Calculated volume per atom and density for crystals of space group I4/mmm

This table gives the volume per atom and density of 7 crystals of space group I4/mmm. The values are results of calculations with LDA in CP2K. The mean atomic mass depends only on the formula. It is therefore not an outcome of the calculations.

| crystal | mean atomic mass (u) | volume per atom (Å³) | density (g/cm³) |
|---|---|---|---|
| Zr2Pb3Se7 | 113 | 26.791 | 7.01 |
| Ge2Sn | 88 | 20.570 | 7.10 |
| Sc3AlN4 | 27 | 10.285 | 4.40 |
| Al2SeO2 | 33 | 12.019 | 4.56 |
| LaNi2Si2 | 62 | 15.504 | 6.69 |
| Zr4P4C | 56 | 23.060 | 4.01 |
| Ti2CS2 | 34 | 16.148 | 3.53 |

A trend is visible. Crystals with a higher mean atomic mass mostly show a larger volume per atom. Compare Ge2Sn and Zr4P4C. The mean atomic mass of Ge2Sn is higher, at 88 u against 56 u. Yet its volume per atom is smaller: 20.570 Å³ against 23.060 Å³.